### Density and heat capacity at 300 K of crystals of space group Fd-3m

For 8 crystals of space group Fd-3m, the density and heat capacity at 300 K below were calculated with PBEsol in Quantum ESPRESSO.

| crystal | density (g/cm³) | isobaric heat capacity at 300 K (J/(K·mol of atoms)) |
|---|---|---|
| LiAl | 1.791 | 22 |
| LiZn | 4.352 | 23 |
| LiGa | 4.385 | 23 |
| LiCd | 5.496 | 24 |
| HfS2 | 6.010 | 23 |
| Nb | 8.459 | 24 |
| NbW | 14.018 | 24 |
| TaW | 18.408 | 25 |

TaW has the highest density in the table (18.408 g/cm³), and LiAl has the lowest (1.791 g/cm³). Density and heat capacity at 300 K mostly rise together here. One exception: HfS2 has a higher density than LiCd (6.010 g/cm³ against 5.496 g/cm³), while its heat capacity at 300 K is lower (23 J/(K·mol of atoms) against 24 J/(K·mol of atoms)).